Each of the 10 crystals of four elements in the table was calculated with MACE-MPA-0+D3(BJ) using MACE, and the columns give their Young's modulus, bulk modulus, density and mean nearest-neighbour distance.

```
crystal	structure	Young's modulus (GPa)	bulk modulus (GPa)	density (g/cm³)	mean nearest-neighbour distance (Å)
NaTeHO4	P2_1/c	28	16.02	3.71	1.6340
HfPtSe2S2	Pm	47	38.79	7.63	2.4782
Mg2ZnCd2S5	Imm2	49	62.35	3.62	2.4315
Mg3Zn2CdS6	P3m1	53	64.68	3.22	2.3916
Zn2CdHgS4	Pm	55	65.14	5.30	2.3838
Mg3Zn4CdO8	P3m1	99	124.98	4.78	1.9869
SiGe3Sn2N8	C2	189	176.84	5.72	1.8450
AlGaIn2O6	P-3m1	205	175.49	6.14	1.9699
SiGeSn2O8	Imm2	239	204.92	6.12	1.8685
Y2Sc3GaN6	Cm	265	168.30	5.32	2.2097
```

There is a general tendency in the table for the Young's modulus to be higher when the bulk modulus is higher. The trend does not hold for SiGe3Sn2N8 and Y2Sc3GaN6. With 176.84 GPa, SiGe3Sn2N8 has the higher bulk modulus (against 168.30 GPa for Y2Sc3GaN6), but its Young's modulus is lower: 189 GPa against 265 GPa. The highest bulk modulus in the table belongs to SiGeSn2O8 (204.92 GPa), the lowest to NaTeHO4 (16.02 GPa).